### Calculated volume per atom, formation energy and density of states near the Fermi level for crystals of space group C2/m

The table lists the volume per atom, formation energy and density of states near the Fermi level of 14 crystals of space group C2/m, calculated with PBEsol in SIESTA.

\begin{tabular}{lrrr}
\hline
crystal & volume per atom (Å³) & formation energy (eV/atom) & DOS within 0.2 eV of the Fermi level (states/eV per atom) \\
\hline
Ta2Nb2CrN5 & 10.27 & -1.246 & 0.41 \\
TiTa2Nb2N5 & 10.35 & -1.541 & 0.40 \\
Co4Ni & 10.40 & 0.010 & 1.11 \\
FeCo2 & 10.74 & 0.035 & 0.90 \\
Ta4NbC5 & 10.99 & -0.724 & 0.32 \\
HfTa4C5 & 11.19 & -0.818 & 0.27 \\
MoP2 & 14.37 & -0.627 & 0.22 \\
Ba2PbBiO6 & 16.46 & -1.888 & 0.13 \\
Ta2Cl & 17.29 & -0.164 & 0.61 \\
Mg2Al5 & 17.87 & 0.023 & 0.43 \\
CaZrAl8 & 18.94 & -0.145 & 0.49 \\
AlPb & 24.28 & 0.206 & 0.44 \\
MgPb & 25.90 & -0.076 & 0.43 \\
Hg2Sn2Te3Se & 27.95 & -0.269 & 0.27 \\
\hline
\end{tabular}

The density of states near the Fermi level tends to be higher where the formation energy is higher. One exception: MoP2 has a higher formation energy than TiTa2Nb2N5 (-0.627 eV/atom against -1.541 eV/atom), while its density of states near the Fermi level is lower (0.22 states/eV per atom against 0.40 states/eV per atom).

Calculations of this kind do not show whether all of these crystals can be made, and some exist only on paper.